**Table of density, maximum zone-centre phonon frequency without LO shift and volume per atom for crystals of space group P-4m2**

Using UPET 0.3.1 with PET-OMat-S, we calculated the density, maximum zone-centre phonon frequency without LO shift and volume per atom of 9 crystals of space group P-4m2. The table summarises these values.

```
crystal,density (g/cm³),"max. phonon at Γ, no LO shift (cm⁻¹)",volume per atom (Å³)
TiPt2Mo5,12.14,311.7,15.691
Ta6AlPt,15.51,288.9,17.506
MnAl2ReGe2,7.63,354.8,15.983
KCuWN2,6.14,485.1,17.005
ZnHgSe2,6.51,199.4,27.041
Zn2TeS,4.88,247.4,24.683
La2CuIrSb4,8.33,178.0,25.429
MgCuS2,3.09,335.9,20.387
MnAl2ReSi2,6.40,443.6,15.193
```

- KCuWN2 has the highest maximum zone-centre phonon frequency without LO shift of the table, 485.1 cm⁻¹. At the other end is La2CuIrSb4, with 178.0 cm⁻¹.
- Crystals with a larger volume per atom mostly have a lower maximum zone-centre phonon frequency without LO shift, although this is a tendency rather than a strict rule.
- Compare KCuWN2 with TiPt2Mo5. Although the volume per atom of KCuWN2 (17.005 Å³) is larger than that of TiPt2Mo5 (15.691 Å³), the maximum zone-centre phonon frequency without LO shift of KCuWN2 (485.1 cm⁻¹) is higher than that of TiPt2Mo5 (311.7 cm⁻¹).